For 6 crystals of space group C2/m, the band gaps were calculated in VASP at the r2SCAN level and are listed below. Prior to the calculations, each structure was relaxed with PBEsol. The column for mean atomic mass follows from each formula and is not an output of the calculations.

```
crystal     band gap (eV)  mean atomic mass (u)
HfWN2                0.00                    98
Ti4ZnAu              0.00                    76
ZrHfCo4Si4           0.00                    62
TaAlO4               4.59                    45
Mg2ZnCdO4            2.56                    36
Sr2MgB2O6            5.46                    29
```

As a general tendency, a higher mean atomic mass goes with a smaller band gap in this table. Compare TaAlO4 with Mg2ZnCdO4. The mean atomic mass of TaAlO4 is higher (45 u against 36 u), yet its band gap (4.59 eV) is larger than that of Mg2ZnCdO4 (2.56 eV). Mean band gap: 4.20 eV for the 3 crystals that contain oxygen, 0.00 eV for all others.